Table of density, band gap and mean nearest-neighbour distance for crystals of space group Cm

Listed below are 9 crystals of space group Cm with their density, band gap and mean nearest-neighbour distance, all calculated with LDA using CP2K.

| crystal | density (g/cm³) | band gap (eV) | mean nearest-neighbour distance (Å) |
|---|---|---|---|
| Bi2Sb2Te3Se3 | 7.318 | 0.000 | 2.8190 |
| AlSb | 5.462 | 0.000 | 2.8034 |
| In3BiTe5Se | 7.202 | 0.000 | 2.9079 |
| Sn4Se5S3 | 5.681 | 0.429 | 2.6199 |
| AlGa2In2As3P2 | 4.887 | 0.549 | 2.4199 |
| Al3GaSe6 | 4.841 | 1.066 | 2.4219 |
| Ga5InN6 | 6.395 | 1.329 | 1.9494 |
| Mg5CdO6 | 3.676 | 1.772 | 1.9774 |
| ZrTi3O8 | 4.112 | 2.843 | 1.8604 |

The mean nearest-neighbour distance tends to fall as the band gap rises across the table. Compared with AlGa2In2As3P2, Al3GaSe6 goes against the tendency. Its band gap is larger (1.066 eV against 0.549 eV), but its mean nearest-neighbour distance is larger (2.4219 Å against 2.4199 Å). In3BiTe5Se has the largest mean nearest-neighbour distance in the set, 2.9079 Å, while ZrTi3O8 has the smallest mean nearest-neighbour distance, 1.8604 Å.